## Crystals that contain selenium compared by mean nearest-neighbour distance and density

VASP calculations with PBEsol give the mean nearest-neighbour distance and density of the 9 crystals that contain selenium listed here. The mean atomic mass requires no calculation beyond the formula.

```
crystal                mean nearest-neighbour distance (Å)  density (g/cm³)  mean atomic mass (u)
RbGa4Tl3Te4Se4 (C222)                                 2.72             6.64                   113
TiNbPb2Se6 (P-3m1)                                    2.66             7.12                   103
RhSbSe (P2_13)                                        2.55             8.61                   101
CaSn2PbSe6 (P4/mmm)                                   2.82             5.60                    96
Nb2Se3 (P2_1/m)                                       2.56             7.20                    85
Li4PbSe2I2 (P4/mmm)                                   2.66             4.43                    72
GeSeO (P4/nmm)                                        2.26             4.93                    56
FeSeS (P2_12_12)                                      2.24             6.37                    56
Na3PSe4 (P-42_1c)                                     2.50             3.65                    52
```

Extremes of density: RhSbSe at 8.61 g/cm³ and Na3PSe4 at 3.65 g/cm³. Where the mean atomic mass is higher, the density is usually higher too.

One departure: RbGa4Tl3Te4Se4 exceeds RhSbSe in mean atomic mass (113 u against 101 u), while its density of 6.64 g/cm³ is lower than the 8.61 g/cm³ of RhSbSe. The lower density of RbGa4Tl3Te4Se4 relative to RhSbSe, despite heavier atoms, follows from its larger volume per atom: 28.175 Å³ against 19.521 Å³.